### Table of maximum zone-centre phonon frequency without LO shift, elastic constant C44 and elastic constant C13 for crystals that contain aluminium

Using LAMMPS, I obtained the maximum zone-centre phonon frequency without LO shift, elastic constant C44 and elastic constant C13 of 8 crystals that contain aluminium at the MEAM level. These calculated values are listed in the table.

| crystal | structure | max. phonon at Γ, no LO shift (cm⁻¹) | C44 (GPa) | C13 (GPa) |
|---|---|---|---|---|
| Al3Fe4 | I4/mmm | 357.9 | 66.79 | 99.7 |
| AlN | wurtzite | 802.8 | 69.19 | 176.5 |
| AlPd8 | I4/mmm | 228.7 | 66.07 | 172.9 |
| Al5Co4Ni | P4/m | 412.9 | 136.77 | 122.7 |
| Al5CoNi4 | P4/mmm | 414.6 | 118.15 | 149.8 |
| MgAl | R-3m | 292.8 | 25.98 | 36.0 |
| Al3Co | P4/mmm | 336.7 | 51.84 | 79.8 |
| Al4Co | R-3m | 343.4 | 48.61 | 76.5 |

As a rule, though not without exception, a crystal with a higher elastic constant C44 also has a higher maximum zone-centre phonon frequency without LO shift here. The trend breaks down for AlPd8 relative to Al4Co. Its elastic constant C44 is higher, at 66.07 GPa against 48.61 GPa, but its maximum zone-centre phonon frequency without LO shift is lower, at 228.7 cm⁻¹ against 343.4 cm⁻¹.